This table gives calculated Young's modulus, mean nearest-neighbour distance and effective electron mass for 18 crystals that contain cadmium. The method is PBEsol, and the calculations were done in the unnamed plane-wave code. The mean atomic mass is given for reference. It is derived from the formula, not computed.

| crystal | structure | Young's modulus (GPa) | mean atomic mass (u) | mean nearest-neighbour distance (Å) | electron mass (mₑ) |
|---|---|---|---|---|---|
| Li2CdSiO4 | Pmn2_1 | 104.3 | 27.3 | 1.786 | 0.413 |
| Mg2Zn3CdO6 | P31m | 102.0 | 37.8 | 1.980 | 0.208 |
| MgZn3Cd2O6 | P31m | 84.8 | 45.1 | 1.993 | 0.133 |
| MgZn2CdO4 | Amm2 | 75.9 | 41.4 | 1.985 | 0.175 |
| CaMg2ZnCd2O6 | Cm | 75.8 | 39.6 | 2.023 | 0.247 |
| MgZnCd2O4 | Amm2 | 74.4 | 47.3 | 2.029 | 0.101 |
| ZnBe2CdTe3Se | Cm | 72.2 | 82.2 | 2.408 | 0.179 |
| ZnCdC2N4 | P-3m1 | 68.8 | 32.2 | 1.490 | 0.696 |
| Cd2As3P | C2 | 57.4 | 80.1 | 2.433 | 0.229 |
| Zn2Cd4TeS5 | C2 | 56.2 | 72.4 | 2.433 | 0.110 |
| Zn2CdTe3 | P6_3mc | 50.6 | 104.3 | 2.658 | 0.075 |
| Zn2Cd4Te3S3 | C2 | 49.4 | 88.3 | 2.507 | 0.078 |
| MgZnCd2TeS3 | Pm | 49.1 | 67.3 | 2.439 | 0.152 |
| MgZnCd2Se4 | Amm2 | 47.4 | 78.8 | 2.520 | 0.093 |
| Cd4HgS5 | Imm2 | 47.4 | 81.1 | 2.524 | 0.082 |
| Mg2Cd2TeS3 | Cm | 43.8 | 62.2 | 2.510 | 0.174 |
| MgZn2Cd3Te6 | P31m | 41.5 | 104.8 | 2.704 | 0.090 |
| K4CdP2 | R-3m | 22.5 | 47.2 | 2.890 | 0.266 |

Where the Young's modulus is higher, the mean nearest-neighbour distance is mostly smaller. MgZn3Cd2O6 and ZnCdC2N4 go against this. Although MgZn3Cd2O6 has the higher Young's modulus of the two (84.8 GPa and 68.8 GPa), its mean nearest-neighbour distance of 1.993 Å is larger than the 1.490 Å of ZnCdC2N4. The Young's modulus ranges from 22.5 GPa for K4CdP2 to 104.3 GPa for Li2CdSiO4.